Crystals that contain nickel: minimum optical phonon frequency and transverse speed of sound

For 7 crystals that contain nickel, minimum optical phonon frequency and transverse speed of sound were computed at the PET-OMat-S level using UPET 0.3.1 and are summarized in the table. Mean atomic masses are derived from the formulae and do not result from the calculations.

| crystal | min. optical phonon at Γ (cm⁻¹) | mean atomic mass (u) | transverse speed of sound (km/s) |
|---|---|---|---|
| Al2CoNi (Heusler) | 190 | 42.90 | 3.3 |
| Ti3CoNi4Si4 (Pm) | 105 | 45.80 | 3.5 |
| NiCu2Ag (Pmm2) | 94 | 73.41 | 2.1 |
| Mn4Al5Ni (P4/mmm) | 88 | 41.34 | 4.0 |
| FeCoNi3Pt3 (P-4m2) | 86 | 109.51 | 2.5 |
| Co3Ni5Si2Ge2 (P3m1) | 67 | 55.97 | 2.5 |
| CoNi2Pd2 (R3m) | 63 | 77.83 | 2.7 |

In most cases the mean atomic mass is lower where the transverse speed of sound is higher. Compared with NiCu2Ag, FeCoNi3Pt3 has a higher transverse speed of sound (2.5 km/s against 2.1 km/s), while its mean atomic mass is higher (109.51 u against 73.41 u). The transverse speed of sound ranges from 2.1 km/s for NiCu2Ag to 4.0 km/s for Mn4Al5Ni. Whether each of these crystals can be made is not addressed by calculations of this kind, and some exist only in computation.